**Results for crystals that contain barium: transverse speed of sound, formation energy and minimum direct gap**

Here we look at 8 crystals that contain barium. For each one the table gives transverse speed of sound, formation energy and minimum direct gap, calculated with r2SCAN+rVV10 using the unnamed plane-wave code.

```
crystal             transverse speed of sound (km/s)  formation energy (eV/atom)  minimum direct gap (eV)
Ba3BPO3 (P6_3/mmc)                              2.56                       −2.54                    1.944
Ba2TiPbO6 (Fm-3m)                               3.53                       −2.74                    2.095
BaHgO2 (R-3m)                                   1.16                       −1.79                    2.998
Ba2ZrGeO6 (Amm2)                                3.59                       −3.06                    3.324
Ba2SiN2Cl2 (C2/m)                               1.85                       −1.66                    3.432
Ba2NbAlO6 (Fm-3m)                               4.10                       −3.31                    3.485
Ba2LaNbO6 (C2/m)                                2.61                       −3.36                    3.721
Ba2TaAlO6 (Fm-3m)                               3.79                       −3.38                    4.138
```

On the whole, a higher formation energy goes with a lower transverse speed of sound in this table. A few crystals may not follow this. Not every pair fits. Compare Ba2ZrGeO6 (formation energy −3.06 eV/atom, transverse speed of sound 3.59 km/s) with Ba2LaNbO6 (formation energy −3.36 eV/atom, transverse speed of sound 2.61 km/s). The formation energy is higher for Ba2ZrGeO6, and yet the transverse speed of sound is higher. Compare Ba2NbAlO6 with Ba2LaNbO6. With a formation energy of −3.31 eV/atom and −3.36 eV/atom, the two are close. With a transverse speed of sound of 4.10 km/s and 2.61 km/s, they are not. Ba2NbAlO6 has the highest transverse speed of sound in the table, 4.10 km/s. At the other end, BaHgO2 has the lowest transverse speed of sound, 1.16 km/s.